Crystals of two elements: density of states near the Fermi level and Fermi velocity

Calculations with LDA (VWN) in FLEUR MaX-R8.1 give the density of states near the Fermi level and Fermi velocity of the 18 crystals of two elements listed here. Before these calculations, the structures were relaxed with a different method, r2SCAN. The column for mean atomic mass is derived from the formula rather than from the calculations.

```
crystal           DOS within 0.2 eV of the Fermi level (states/eV per atom)  mean atomic mass (u)  mean Fermi velocity (×10⁵ m/s)
ZrTl (P4/nmm)                                                         1.211                   148                             3.0
YHg (CsCl type)                                                       1.200                   145                             3.1
NbW (Fd-3m)                                                           0.632                   138                             7.6
CdTe (rock salt)                                                      0.473                   120                             5.6
TiW (R-3m)                                                            1.516                   116                             3.8
SrCd (CsCl type)                                                      0.709                   100                             5.7
GaSb (rock salt)                                                      0.564                    96                            11.5
GaMo (Cmcm)                                                           0.809                    83                             3.7
TiPd (Pmma)                                                           1.203                    77                             2.9
NbS (I4_1md)                                                          0.578                    62                             4.5
ZrSi (Cmmm)                                                           0.481                    60                             4.3
AlAs (rock salt)                                                      0.412                    51                             7.5
NiSi (Pmmn)                                                           0.275                    43                             5.9
TiSi (Cmmm)                                                           0.588                    38                             4.3
Al3Ni (R-3m)                                                          0.287                    35                             7.2
VN (rock salt)                                                        0.834                    32                             4.3
VC (rock salt)                                                        0.566                    31                             4.7
AlP (rock salt)                                                       0.345                    29                             6.6
```

There is a tendency for the density of states near the Fermi level to be lower where the Fermi velocity is higher. NbW and CdTe go against this tendency. The Fermi velocity of NbW is higher (7.6 ×10⁵ m/s against 5.6 ×10⁵ m/s), while its density of states near the Fermi level is higher: 0.632 states/eV per atom against 0.473 states/eV per atom.

SrCd and ZrSi also go against the trend. SrCd has the higher Fermi velocity of the two, 5.7 ×10⁵ m/s against 4.3 ×10⁵ m/s, and still its density of states near the Fermi level is higher, with 0.709 states/eV per atom for SrCd and 0.481 states/eV per atom for ZrSi. Of the crystals in the table, TiW has the highest density of states near the Fermi level at 1.516 states/eV per atom, and NiSi has the lowest, at 0.275 states/eV per atom.